### Table of elastic constant C11, elastic constant C44 and density of states near the Fermi level for crystals of three elements

Calculations with PBE, performed in the unnamed plane-wave code, yield the elastic constant C11, elastic constant C44 and density of states near the Fermi level of the 9 crystals of three elements listed below.

\begin{tabular}{lrrr}
\hline
crystal & C11 (GPa) & C44 (GPa) & DOS within 0.2 eV of the Fermi level (states/eV per atom) \\
\hline
HfTi4N5 (R-3m) & 491.4 & 197.02 & 0.4 \\
ZrTa2N3 (P-62m) & 483.9 & 153.93 & 0.2 \\
Al2RhRu (Heusler) & 361.9 & 115.47 & 0.3 \\
TiAlCo2 (P4/mmm) & 301.9 & 107.46 & 0.5 \\
RuBiO3 (R3c) & 264.7 & 75.90 & 0.7 \\
ZrNiP2 (P4/nmm) & 257.3 & 80.85 & 0.4 \\
TaWS8 (P422) & 128.0 & 36.30 & 0.3 \\
LiY6Al (P-6m2) & 67.7 & 22.33 & 1.4 \\
Y3Mg4Sc (Im-3m) & 53.6 & 41.21 & 1.3 \\
\hline
\end{tabular}

The elastic constant C11 and the elastic constant C44 tend to rise together across the table. An exception is RuBiO3 compared with ZrNiP2. Although RuBiO3 has the higher elastic constant C11, 264.7 GPa against 257.3 GPa, its elastic constant C44 of 75.90 GPa is lower than the 80.85 GPa of ZrNiP2. Of all crystals listed, HfTi4N5 has the highest elastic constant C44 (197.02 GPa) and LiY6Al the lowest (22.33 GPa).